Films with (101) faces: calculated work function, surface energy and net spin moment per atom

The following table reports calculated work function, surface energy and net spin moment per atom for 7 films with (101) faces, obtained with PBEsol in Quantum ESPRESSO.

| crystal | crystal structure | film | work function (eV) | surface energy (J/m²) | net moment per atom (μB) |
|---|---|---|---|---|---|
| BaCo2As2(101) | I4/mmm | 7.4 Å | 3.9 | 1.03 | 0.0 |
| SrCo2P2(101) | I4/mmm | 3.5 Å | 4.6 | 1.40 | 0.3 |
| Co2B(101) | I4/mcm | 6.4 Å | 4.8 | 3.13 | 0.8 |
| Fe2B(101) | I4/mcm | 6.4 Å | 4.4 | 3.14 | 1.4 |
| RbFe2As2(101) | I4/mmm | 7.2 Å | 3.8 | 0.95 | 0.6 |
| KFe2As2(101) | I4/mmm | 7.1 Å | 4.0 | 1.02 | 0.6 |
| BaMn2Sb2(101) | I4/mmm | 8.4 Å | 3.2 | 0.66 | 0.8 |

The surface energy ranges from 0.66 J/m² for BaMn2Sb2(101) to 3.14 J/m² for Fe2B(101). In general, the work function increases with the surface energy, so that a higher surface energy mostly goes along with a larger work function. Comparing BaCo2As2(101) and KFe2As2(101) shows a deviation from this behaviour, since BaCo2As2(101) combines a higher surface energy (1.03 J/m² against 1.02 J/m²) with a work function that is smaller (3.9 eV against 4.0 eV). The 3 crystals that contain arsenic have a mean surface energy of 1.00 J/m², compared with 2.08 J/m² for the remaining crystals.